# Calculated volume per atom and maximum zone-centre phonon frequency without LO shift of crystals of space group P3m1

We calculate the volume per atom and maximum zone-centre phonon frequency without LO shift of 12 crystals of space group P3m1. We use PET-OMat-S and run the calculations in UPET 0.3.1. The table below shows the results.

| crystal | volume per atom (Å³) | max. phonon at Γ, no LO shift (cm⁻¹) |
|---|---|---|
| MnCdS2 | 24.106 | 296 |
| Co7Cu3 | 11.129 | 295 |
| B3SbP2 | 13.895 | 776 |
| Hg2Pb4SeS5 | 33.459 | 244 |
| LuCuIN | 20.150 | 556 |
| MnMoH | 9.611 | 924 |
| Ge13Sn3 | 26.282 | 263 |
| Hf2NbCN2 | 11.705 | 628 |
| Mg2TeS | 28.415 | 333 |
| Al2Ga6AsP7 | 21.224 | 441 |
| Zn5HgTe4Se2 | 28.746 | 213 |
| Ti2SiCN2 | 9.265 | 748 |

The table shows a trend. The maximum zone-centre phonon frequency without LO shift is usually lower in crystals whose volume per atom is larger. An exception is LuCuIN against Co7Cu3: LuCuIN has the larger volume per atom of the two (20.150 Å³ against 11.129 Å³), yet its maximum zone-centre phonon frequency without LO shift of 556 cm⁻¹ is higher than that of Co7Cu3 (295 cm⁻¹). Group the crystals. Those that contain sulfur (3 of them) average 291 cm⁻¹ in maximum zone-centre phonon frequency without LO shift. The remaining ones average 538 cm⁻¹.